Table of mean nearest-neighbour distance and density for crystals of space group P3m1

For 7 crystals of space group P3m1 we calculated mean nearest-neighbour distance and density with PBEsol, using VASP, and collected the results in the table. The column for mean atomic mass is taken from the formula, not from the calculations.

| crystal | mean nearest-neighbour distance (Å) | mean atomic mass (u) | density (g/cm³) |
|---|---|---|---|
| CaGaGeH | 2.078 | 45.86 | 4.485 |
| MgSiBi2 | 2.698 | 117.59 | 5.872 |
| ZrHf2MoN4 | 2.234 | 75.02 | 10.950 |
| In8Sb3As4N | 2.596 | 99.85 | 5.754 |
| Sc6AlGaN8 | 2.013 | 29.91 | 3.960 |
| Si6Ge5Sn | 2.401 | 54.20 | 4.054 |
| Mg3Cd5O8 | 2.067 | 47.68 | 5.417 |

For the density, the two ends of the table are Sc6AlGaN8 at 3.960 g/cm³ and ZrHf2MoN4 at 10.950 g/cm³. The density and the mean atomic mass tend to rise together: a higher density usually comes with a higher mean atomic mass. The tendency does not hold for CaGaGeH and Si6Ge5Sn. The density of CaGaGeH is higher, at 4.485 g/cm³ against 4.054 g/cm³, but its mean atomic mass is lower: 45.86 u against 54.20 u. For Si6Ge5Sn the volume per atom is 22.202 Å³, and for CaGaGeH it is 16.978 Å³. This is why Si6Ge5Sn ends up less dense, even with the heavier atoms.